For 8 crystals of space group P3m1 that contain nitrogen, the lattice parameter a and formation energy were calculated with rev-vdW-DF2 using VASP 6.6.1, and the results are collected in the table below. The column for mean atomic mass follows from each formula alone and is independent of the calculations.

```
crystal,mean atomic mass (u),a (Å),formation energy (eV/atom)
AgBiNF,87,3.465,-0.2256
InB3P2N2,30,3.109,0.4559
GaAlN2,31,3.090,-0.8266
Al2B4Sb3N3,42,3.040,0.4069
Ga2B4P3N3,26,2.960,0.1792
In2B4P3N3,34,2.949,0.4140
Al2B4P3N3,19,2.944,-0.0226
AlB3As2N6,24,2.665,-0.2094
```

The lattice parameter a ranges from 2.665 Å for AlB3As2N6 up to 3.465 Å for AgBiNF. Taken as a whole, the table suggests that a larger lattice parameter a usually accompanies a higher mean atomic mass. One departure from the trend involves Al2B4Sb3N3 and InB3P2N2. The mean atomic mass is 42 u for Al2B4Sb3N3 and 30 u for InB3P2N2, whereas the lattice parameter a is 3.040 Å and 3.109 Å respectively, so the lattice parameter a of Al2B4Sb3N3 is smaller despite its higher mean atomic mass. Moving down the group within the series Al2B4P3N3 2.944 Å, Ga2B4P3N3 2.960 Å, In2B4P3N3 2.949 Å, the lattice parameter a goes up at some steps and down at others.